Below are layer spacing and mean nearest-neighbour distance of 16 sheets that contain tungsten. All values were calculated in SevenNet with SevenNet-0+D3(BJ).

```
crystal                    form  layer spacing (Å)  mean nearest-neighbour distance (Å)
W2Mo2Se3S5             2 layers             6.0813                                2.434
WMoTe4                 2 layers             6.8534                                2.719
WS2                    5 layers             6.0542                                2.410
WMoSe4                 4 layers             6.4143                                2.532
Cu2WP2Cl2              3 layers             5.2862                                2.284
WSeS        parallel, S over Se             6.5794                                2.454
W2SeS3                 2 layers             6.1357                                2.423
W2MoSeS5               2 layers             6.0437                                2.417
W2Se3S                 2 layers             6.3365                                2.473
WSe2                   2 layers             6.4198                                2.539
WMoSeS3                2 layers             6.0625                                2.423
WTeS                   2 layers             6.5851                                2.525
W2MoS6                 2 layers             5.9881                                2.408
W3MoS8                 2 layers             6.0042                                2.408
WMoS4                  2 layers             5.9269                                2.406
W2MoSe3S3              2 layers             6.1941                                2.444
```

Crystals with a larger mean nearest-neighbour distance mostly have a larger layer spacing. Compared with WSeS, WMoSe4 has the larger mean nearest-neighbour distance (2.532 Å against 2.454 Å), yet its layer spacing of 6.4143 Å is smaller than the 6.5794 Å of WSeS. Likewise, WSe2 has a larger mean nearest-neighbour distance than WTeS (2.539 Å against 2.525 Å), and its layer spacing (6.4198 Å) is nonetheless smaller than that of WTeS (6.5851 Å). The layer spacing ranges from 5.2862 Å for Cu2WP2Cl2 to 6.8534 Å for WMoTe4.